# Point defects in crystals that contain palladium: computed distance to the site's neighbours, maximum atomic spin moment and change in volume per atom

Below are the distance to the site's neighbours, maximum atomic spin moment and change in volume per atom of 11 point defects in crystals that contain palladium. These were computed, not measured. We used PBEsol as run in the unnamed code.

| crystal | crystal structure | defect | mean distance to neighbours (Å) | max. spin moment of an atom (μB) | change in volume (%) |
|---|---|---|---|---|---|
| PdPt4 | C2/m | 8.33% Ni, +0.5% biaxial strain in the (001) plane | 2.7281 | 0.78 | -1.200 |
| NbCuPd6 | P4/mmm | Fe-doped, cell of 32 atoms | 2.7232 | 3.38 | 0.158 |
| CuPd7 | Fm-3m | Fe-doped, cell of 32 atoms | 2.7120 | 3.42 | 0.182 |
| NiPd | C2/m | 5.56% Ag | 2.6750 | 0.83 | 1.395 |
| Co4Pd3 | C2/m | 11.1% Cu | 2.6187 | 1.83 | -1.277 |
| NiPdGe | P4/nmm | 25% Fe | 2.5938 | 0.84 | 0.218 |
| Co9Pd5 | P3m1 | 11.1% Fe | 2.5762 | 2.61 | 0.522 |
| Fe3Co5Pd2 | P3m1 | 16.7% Al | 2.5550 | 2.69 | 0.887 |
| CuPd | CsCl type | Co-doped, cell of 32 atoms | 2.5174 | 1.98 | -0.721 |
| SrPdAs | P6_3/mmc | Co-doped, cell of 24 atoms | 2.2884 | 1.48 | -1.187 |
| CoPdO2 | R-3m | Fe-doped, cell of 28 atoms | 1.8846 | 2.88 | -0.532 |

In these crystals, the maximum atomic spin moment did not follow the distance to the site's neighbours in any clear way. PdPt4 with 8.33% Ni had the largest distance to the site's neighbours in the table, 2.7281 Å. Fe-doped CoPdO2 had the smallest, 1.8846 Å. A similar distance to the site's neighbours did not mean a similar maximum atomic spin moment. PdPt4 with 8.33% Ni and Fe-doped CuPd7 had distance to the site's neighbours values of 2.7281 Å and 2.7120 Å, but maximum atomic spin moment values of 0.78 μB and 3.42 μB.